We calculated densities for 9 crystals of space group P6/mmm with PBE, using VASP 6.6.1, and put the results in the table below. Just to be clear, the mean atomic mass comes from the formula, not from the calculations.

```
crystal	density (g/cm³)	mean atomic mass (u)
Ca2Be	1.9	30
TiAl	3.4	37
Be2CdS3	3.0	38
Zn2GeN2	4.3	46
ZrNbP2	4.6	62
VGe3	5.2	67
Sn2H	6.1	79
ZnTe3O	6.1	93
Rh2Ru	11.9	102
```

The highest density in the table belongs to Rh2Ru, at 11.9 g/cm³, and the lowest to Ca2Be, at 1.9 g/cm³. There's a general trend here: the higher the mean atomic mass, the higher the density, more or less.

Be2CdS3 and TiAl don't follow the trend. The mean atomic mass of Be2CdS3 is 38 u, that of TiAl 37 u, yet Be2CdS3 has the lower density: 3.0 g/cm³ against 3.4 g/cm³. The volume per atom is 20.68 Å³ for Be2CdS3 and 18.20 Å³ for TiAl. Since density is mean atomic mass divided by volume per atom, the larger volume makes Be2CdS3 less dense, heavier atoms and all.